For 7 elemental crystals, we collect here the density and volume per atom as calculated with PBE+D3 using JDFTx 1.7.0.

```
crystal      density (g/cm³)  volume per atom (Å³)
K (bcc)                 0.91                 71.28
Na (bcc)                1.06                 36.08
Cl (Cmce)               2.04                 28.93
Te (P3_121)             6.34                 33.43
Ni (fcc)                9.27                 10.51
Bi (R-3m)               9.73                 35.66
Hf (hcp)               13.60                 21.79
```

There is a general trend for the density to be lower where the volume per atom is larger. Still, there are departures from the trend, such as Bi and Cl. Here Bi has the larger volume per atom, at 35.66 Å³ against 28.93 Å³, while its density is higher, at 9.73 g/cm³ against 2.04 g/cm³. The larger volume per atom of Bi would on its own make it less dense than Cl. What tips the balance is atomic mass: the atoms of Bi weigh 208.98 u on average, against 35.45 u for Cl. With density given by mean atomic mass over volume per atom, that difference accounts for the result.